Films that contain cadmium: minimum direct gap, ionisation energy and electron affinity

This entry covers 9 films that contain cadmium. Their minimum direct gap, ionisation energy and electron affinity come from revTPSS calculations run in VASP. The crystal structures were relaxed with r2SCAN before these calculations.

| crystal | crystal structure | film | minimum direct gap (eV) | ionisation energy (eV) | electron affinity (eV) |
|---|---|---|---|---|---|
| CsCdBr3(10-10) | P6_3/mmc | 19.8 Å | 3.318 | 5.8 | 2.521 |
| MgCd2Te2Se(11-20) | P3m1 | 8.9 Å | 1.955 | 5.6 | 3.631 |
| CdGeAs2(110) | I-42d | 6.3 Å | 0.569 | 5.2 | 4.642 |
| Cd3Se2S(010) | Cmc2_1 | 11.0 Å | 1.425 | 5.8 | 4.379 |
| CdF2(111) | fluorite | 9.3 Å | 3.676 | 8.2 | 4.784 |
| CdSe(11-20) | wurtzite | 6.4 Å | 1.958 | 5.9 | 3.921 |
| HgCdTe2(11-20) | R3m | 9.4 Å | 1.100 | 5.2 | 4.054 |
| CdHgS2(110) | Pmn2_1 | 14.6 Å | 1.025 | 5.7 | 4.704 |
| Cd2SeS(100) | Pmn2_1 | 4.3 Å | 2.196 | 5.9 | 3.693 |

The largest minimum direct gap belongs to CdF2(111), and the smallest to CdGeAs2(110). The ionisation energy mostly rises along with the minimum direct gap. CsCdBr3(10-10) does not fit this tendency. Its minimum direct gap is larger than that of CdSe(11-20) (3.318 eV against 1.958 eV), yet its ionisation energy is lower (5.8 eV against 5.9 eV).